The table below summarises the Young's modulus and Debye temperature of 7 crystals of two elements. All values were obtained from PBE+D3 calculations performed in GPAW.

| crystal | structure | Young's modulus (GPa) | elastic Debye temperature (K) |
|---|---|---|---|
| SiC | zinc blende | 439 | 1151.54 |
| AlAs | wurtzite | 98 | 378.69 |
| AlSb | wurtzite | 74 | 283.09 |
| GaSb | wurtzite | 73 | 249.02 |
| CaHg | CsCl type | 58 | 194.84 |
| InSb | wurtzite | 52 | 192.62 |
| LiBr | zinc blende | 18 | 172.37 |

Every crystal occupies the same position in the ranking by Young's modulus as in the ranking by Debye temperature. For AlSb 283.09 K, GaSb 249.02 K, InSb 192.62 K, where one element moves down its group while the rest of the composition is unchanged, each step lowers the Debye temperature.